I calculated the change in volume per atom and distance to the site's neighbours of 14 point defects in crystals that contain indium with PBEsol, using Quantum ESPRESSO, and collected the results in the following table.

```
crystal	crystal structure	defect	change in volume (%)	mean distance to neighbours (Å)
GaIn3N4	Pm	Si-doped, cell of 32 atoms	-0.691	1.8053
Al2GaInN4	Pm	25% Ge	2.548	1.9308
LiInO2	I4_1/amd	12.5% Ti	0.320	2.0091
Sc3InN4	R-3m	6.25% C	0.692	2.2641
GaIn7N8	P3m1	14.3% Pb	2.815	2.2696
ScInO3	P6_3/mmc	Cd-doped, cell of 30 atoms	0.658	2.3031
MgIn4CdO8	F-43m	6.25% F	1.987	2.3617
YIn3N4	Pm-3m	25% C	1.909	2.3686
YInN2	P-3m1	16.7% O	1.221	2.4457
In2B2AsP3	Pm	25% Cd	-2.331	2.4654
AlGa2In3As6	P-4m2	Ge-doped, cell of 24 atoms	0.139	2.5319
Sr2In2O5	Ima2	10% P	9.905	2.5728
In5Sb3As2	R3m	20% Mg	-1.465	2.6861
Y2Sc2InN5	R-3m	20% Se	11.851	2.6941
```

Y2Sc2InN5 with 20% Se had the largest distance to the site's neighbours of all the crystals, 2.6941 Å, whereas the distance to the site's neighbours of Si-doped GaIn3N4 was the smallest, 1.8053 Å. Sorting the crystals by change in volume per atom did not bring them into any recognisable order of distance to the site's neighbours. The 3 crystals that contain arsenic had a mean distance to the site's neighbours of 2.5611 Å, while the mean for the remaining crystals was 2.2750 Å.